### Calculated maximum atomic spin moment and maximum gap near the Fermi level for point defects in crystals that contain fluorine

What follows is a table of maximum atomic spin moment and maximum gap near the Fermi level for 6 point defects in crystals that contain fluorine, computed with rSCAN in VASP. For the structures themselves, a prior relaxation with PBE was used.

| crystal | crystal structure | defect | max. spin moment of an atom (μB) | max. gap near the Fermi level (eV) |
|---|---|---|---|---|
| BaLiGaF6 | P312 | H interstitial, cell of 28 atoms | 0.38 | 3.77 |
| CaSnF6 | R-3 | In-doped, cell of 32 atoms | 0.14 | 6.08 |
| CaF2 | Pnma | Bi-doped, cell of 24 atoms | 0.61 | 4.14 |
| Na3HfF8 | Cmcm | H interstitial, cell of 25 atoms | 0.46 | 5.37 |
| NaBiF4 | R-3m | Se-doped, cell of 24 atoms | 0.53 | 3.34 |
| CsBe2BO3F2 | R32 | Be vacancy, cell of 35 atoms | 0.36 | 5.78 |

Bi-doped CaF2 has the largest maximum atomic spin moment here (0.61 μB), and In-doped CaSnF6 the smallest (0.14 μB). Mostly, the crystals with a larger maximum gap near the Fermi level show a smaller maximum atomic spin moment. Compare Bi-doped CaF2 with the H interstitial in BaLiGaF6: Bi-doped CaF2 has the larger maximum gap near the Fermi level, 4.14 eV against 3.77 eV, while its maximum atomic spin moment of 0.61 μB is larger than the 0.38 μB of the H interstitial in BaLiGaF6.